## Hafnium-doped crystals: maximum atomic spin moment and substitution energy

The table lists the maximum atomic spin moment and substitution energy of 9 hafnium-doped crystals, all calculated with PBE in VASP 6.6.1.

\begin{tabular}{lrrrr}
\hline
crystal & crystal structure & defect & max. spin moment of an atom (μB) & substitution energy (eV) \\
\hline
NbMnO4 & Cmmm & Hf-doped, cell of 24 atoms & 3.91 & -5.288 \\
CrH2 & fluorite & Hf-doped, cell of 24 atoms & 1.47 & -1.573 \\
TaCrO4 & Cmmm & Hf-doped, −3\% biaxial strain in the (001) plane, cell of 24 atoms & 2.62 & -1.396 \\
TiTaNi4 & F-43m & Hf-doped, cell of 24 atoms & 0.27 & -0.290 \\
NaFeAs & P4/nmm & Hf-doped, cell of 24 atoms & 1.92 & -0.143 \\
ZrNi5 & F-43m & Hf-doped, cell of 24 atoms & 0.26 & -0.086 \\
LiTaO3 & R3c & Hf-doped, cell of 40 atoms & 0.08 & 1.020 \\
Y3ScO6 & R3 & Hf-doped, cell of 30 atoms & 0.19 & 1.922 \\
Y2TaNbO8 & C2 & Hf-doped, cell of 24 atoms & 0.32 & 1.988 \\
\hline
\end{tabular}

In most pairs of crystals, the one with the larger maximum atomic spin moment has the lower substitution energy. Hf-doped Y2TaNbO8 and Hf-doped ZrNi5 go against this tendency. Hf-doped Y2TaNbO8 has the larger maximum atomic spin moment (0.32 μB against 0.26 μB), yet its substitution energy, 1.988 eV, is higher than that of Hf-doped ZrNi5, -0.086 eV.

Energies below refer to neutral defects, with atoms added or removed by exchange with the pure elements.